**Substitution energy and density of states near the Fermi level of point defects in crystals that contain sulfur**

We list below the substitution energy and density of states near the Fermi level of 10 point defects in crystals that contain sulfur. None of these numbers is measured: all come from r2SCAN+D3(BJ) calculations run in GPAW.

| crystal | crystal structure | defect | substitution energy (eV) | DOS within 0.4 eV of the Fermi level (states/eV per atom) |
|---|---|---|---|---|
| Pt3Se4S2 | P3m1 | Sb-doped, cell of 36 atoms | 0.32 | 0.17 |
| TaSn2SeS5 | P3m1 | I-doped, cell of 36 atoms | 0.20 | 0.19 |
| PtSeS | P-3m1 | In-doped, cell of 24 atoms | -0.03 | 0.21 |
| Pt4Se5S3 | P3m1 | I-doped, cell of 36 atoms | 1.02 | 0.24 |
| TaReMo2S8 | Pmm2 | Br-doped, cell of 24 atoms | 0.17 | 0.27 |
| Ta2CuS4 | P3m1 | Br-doped, cell of 28 atoms | 1.17 | 0.29 |
| TaMoSeS3 | P3m1 | Sb-doped, cell of 24 atoms | 2.77 | 0.31 |
| TiMoTe2S2 | P3m1 | P-doped, cell of 24 atoms | 1.38 | 0.39 |
| SnTeS | P3m1 | Sb-doped, cell of 24 atoms | 0.54 | 0.39 |
| NbMo3S8 | Pmm2 | In-doped, cell of 24 atoms | 5.00 | 0.45 |

As a rule of thumb, a higher substitution energy goes with a higher density of states near the Fermi level in this table, with some exceptions. Sb-doped Pt3Se4S2 and In-doped PtSeS go against the tendency. Although the substitution energy of Sb-doped Pt3Se4S2 is higher (0.32 eV versus -0.03 eV), its density of states near the Fermi level is lower than that of In-doped PtSeS (0.17 states/eV per atom versus 0.21 states/eV per atom). A further exception is found for Br-doped Ta2CuS4 and Sb-doped SnTeS. The substitution energy of Br-doped Ta2CuS4 is higher (1.17 eV against 0.54 eV), but its density of states near the Fermi level of 0.29 states/eV per atom is lower than the 0.39 states/eV per atom of Sb-doped SnTeS. The substitution energy is highest for In-doped NbMo3S8, at 5.00 eV, and lowest for In-doped PtSeS, at -0.03 eV. We consider neutral defects only, with energies for atoms exchanged with the pure elements.